Table of transverse speed of sound, longitudinal speed of sound and median optical transition energy for crystals of three elements

The following table holds calculated transverse speed of sound, longitudinal speed of sound and median optical transition energy for 11 crystals of three elements. The calculations used PBEsol and were run in VASP.

<table>
<tr><th>crystal</th><th>structure</th><th>transverse speed of sound (km/s)</th><th>longitudinal speed of sound (km/s)</th><th>median optical transition energy (eV)</th></tr>
<tr><td>SiGe6O8</td><td>F-43m</td><td>2.356</td><td>4.160</td><td>5.966</td></tr>
<tr><td>GaCuSe2</td><td>I-42d</td><td>2.339</td><td>4.458</td><td>3.190</td></tr>
<tr><td>CdGeP2</td><td>I-42d</td><td>2.826</td><td>5.150</td><td>3.512</td></tr>
<tr><td>ZnSnP2</td><td>I-42d</td><td>2.980</td><td>5.269</td><td>3.739</td></tr>
<tr><td>SnPbO3</td><td>cubic perovskite</td><td>3.068</td><td>5.505</td><td>5.852</td></tr>
<tr><td>BaSnO3</td><td>cubic perovskite</td><td>3.659</td><td>6.231</td><td>8.082</td></tr>
<tr><td>LaAlO3</td><td>R-3c</td><td>3.151</td><td>6.560</td><td>8.832</td></tr>
<tr><td>Sc3Ga5N8</td><td>I-4m2</td><td>3.503</td><td>7.052</td><td>5.918</td></tr>
<tr><td>Sc3GaN4</td><td>P-43m</td><td>3.377</td><td>7.317</td><td>5.532</td></tr>
<tr><td>SrSiO3</td><td>cubic perovskite</td><td>5.334</td><td>8.804</td><td>11.396</td></tr>
<tr><td>ScB3N4</td><td>P-43m</td><td>4.442</td><td>10.112</td><td>8.059</td></tr>
</table>

Crystals with a higher transverse speed of sound tend to have a higher median optical transition energy as well, though not without exception. Compare Sc3GaN4 and SiGe6O8: the first has the higher transverse speed of sound, 3.377 km/s against 2.356 km/s, but its median optical transition energy is lower, 5.532 eV against 5.966 eV. The highest median optical transition energy in the table belongs to SrSiO3, the lowest median optical transition energy to GaCuSe2.